Crystals that contain titanium: calculated band gap and maximum atomic spin moment

The table lists 9 crystals that contain titanium with their band gap and maximum atomic spin moment, calculated with PBE in CP2K. Before these calculations, the crystal structures had been relaxed with r2SCAN.

```
crystal    structure  band gap (eV)  max. spin moment of an atom (μB)
BaTiFe2O6         R3           0.95                               3.9
La2TiFeO6       Amm2           0.84                               3.6
Sc2TiFeO6       Amm2           0.75                               3.6
Ti2TaVO8          Cm           0.28                               1.9
SrTi2B2O7        R32           0.32                               1.1
Hf2TiVO8          Cm           0.21                               1.0
HfTi2VO8          Cm           0.44                               1.0
ZrTi2VO8          Cm           0.42                               1.0
Hf2TiMoO8       Pmm2           0.00                               0.4
```

- The maximum atomic spin moment and the band gap tend to rise together: a larger maximum atomic spin moment usually means a larger band gap.
- Ti2TaVO8 and HfTi2VO8 go against this tendency: Ti2TaVO8 has the larger maximum atomic spin moment (1.9 μB against 1.0 μB), yet its band gap, 0.28 eV, is smaller than that of HfTi2VO8, 0.44 eV.
- Averaged over the 3 crystals that contain iron, the maximum atomic spin moment is 3.7 μB. For the remaining crystals the mean is 1.1 μB.